Calculations with r2SCAN in the unnamed plane-wave code were carried out for 15 films that contain silicon. The table gives the resulting density of states near the Fermi level, mean nearest-neighbour distance and work function.

```
crystal            crystal structure                     film  DOS within 0.2 eV of the Fermi level (states/eV per atom)  mean nearest-neighbour distance (Å)  work function (eV)
CoNiSiGe(010)                 Pmc2_1                   11.6 Å                                                      0.321                               2.2574               4.371
VCoSi(010)                      Pnma                    8.8 Å                                                      1.066                               2.2772               4.767
NiSi(001)                      P2_13                    6.8 Å                                                      0.352                               2.2971               4.650
Ni8PtSi2Ge(010)                    –  10 Å, Pt at the surface                                                      0.685                               2.3087               4.855
Ni2Pd4Si3(010)                  Amm2                   21.2 Å                                                      0.243                               2.3529               4.723
Ti2NiPtSi2(100)               Pmn2_1                    5.6 Å                                                      0.881                               2.3881               4.549
Pt2Si3(0001)                P6_3/mmc                   12.1 Å                                                      0.288                               2.4302               4.329
Ru2Si(100)                      Pnma                    7.9 Å                                                      0.706                               2.4377               4.460
HfTiMo2Si4(100)                 C2/m                   12.5 Å                                                      0.391                               2.4770               3.917
ZrTiSi2(100)                       –   8 Å, Ti at the surface                                                      0.505                               2.4948               3.706
W2MoSi6(001)                    C2/m                    4.5 Å                                                      0.507                               2.5220               4.731
Ti2MoSi6(001)                   C222                    6.5 Å                                                      0.792                               2.5538               3.632
Zr3PtRuW2Si2(010)                  –  12 Å, Pt at the surface                                                      0.644                               2.5897               4.156
TiSi(010)                       Cmmm                   16.4 Å                                                      0.588                               2.6390               3.548
Th2SiGe(010)                  Pmc2_1                   17.6 Å                                                      0.722                               2.8928               3.340
```

Of the crystals in the table, Th2SiGe(010) has the largest mean nearest-neighbour distance (2.8928 Å) and CoNiSiGe(010) the smallest (2.2574 Å). The work function and the mean nearest-neighbour distance tend to move in opposite directions: where the work function is larger, the mean nearest-neighbour distance is mostly smaller. The tendency does not hold for W2MoSi6(001) and CoNiSiGe(010). Although the work function of W2MoSi6(001) is larger (4.731 eV, compared with 4.371 eV), its mean nearest-neighbour distance of 2.5220 Å is larger than the 2.2574 Å of CoNiSiGe(010).